Crystals that contain oxygen: density of states near the Fermi level and volume per atom

The table lists the density of states near the Fermi level and volume per atom of 12 crystals that contain oxygen, calculated with vdW-DF3-opt2 in Quantum ESPRESSO.

| crystal | structure | DOS within 0.2 eV of the Fermi level (states/eV per atom) | volume per atom (Å³) |
|---|---|---|---|
| Y3MgO | Pm-3m | 0.66 | 22.1 |
| Bi2Sb2O3 | R-3m | 0.16 | 20.6 |
| CdSn3O4 | Amm2 | 0.05 | 17.4 |
| Sc3InO | Pm-3m | 0.65 | 17.1 |
| Sc3AlO | Pm-3m | 0.65 | 16.5 |
| Sr2WO4 | I4/mmm | 0.33 | 14.1 |
| Ti2Pb2O5 | P4/mmm | 0.34 | 13.8 |
| CdO | rock salt | 0.26 | 13.3 |
| Sr2Ti2O5 | P4/mmm | 0.41 | 13.0 |
| Ca2Ti2O5 | P4/mmm | 0.36 | 12.1 |
| NbO2 | I4_1/amd | 0.25 | 11.8 |
| NbO2 | fluorite | 1.21 | 10.3 |

The density of states near the Fermi level does not follow the volume per atom in any clear way.